The following 11 crystals of space group P-3m1 that contain indium were calculated with PET-OMAD-S in UPET. The table gives their mean nearest-neighbour distance, density, elastic constant C33 and elastic constant C12.

\begin{tabular}{lrrrr}
\hline
crystal & mean nearest-neighbour distance (Å) & density (g/cm³) & C33 (GPa) & C12 (GPa) \\
\hline
Al2In & 2.88 & 4.77 & 88 & 49 \\
Y3Mg2In & 3.19 & 4.57 & 104 & 30 \\
Lu2ScIn9 & 3.16 & 8.66 & 99 & 48 \\
ScGaInN3 & 2.21 & 6.81 & 380 & 132 \\
AlIn2As3 & 2.72 & 6.33 & 97 & 43 \\
In3Te2S & 2.93 & 6.58 & 66 & 41 \\
Sc5InN6 & 2.24 & 5.15 & 384 & 102 \\
Na2InCl3 & 2.87 & 2.99 & 44 & 13 \\
KInBr2 & 3.27 & 3.73 & 29 & 15 \\
SrIn2H2 & 2.08 & 5.68 & 47 & 42 \\
InAg2Au & 2.88 & 12.08 & 166 & 83 \\
\hline
\end{tabular}

Of the crystals in the table, Sc5InN6 has the highest elastic constant C33, at 384 GPa, and KInBr2 has the lowest elastic constant C33, at 29 GPa. There is a positive tendency: where the elastic constant C12 is higher, the elastic constant C33 is usually higher. The tendency does not hold for Al2In and Y3Mg2In. Although Al2In has a higher elastic constant C12 (49 GPa against 30 GPa), its elastic constant C33 is lower (88 GPa against 104 GPa).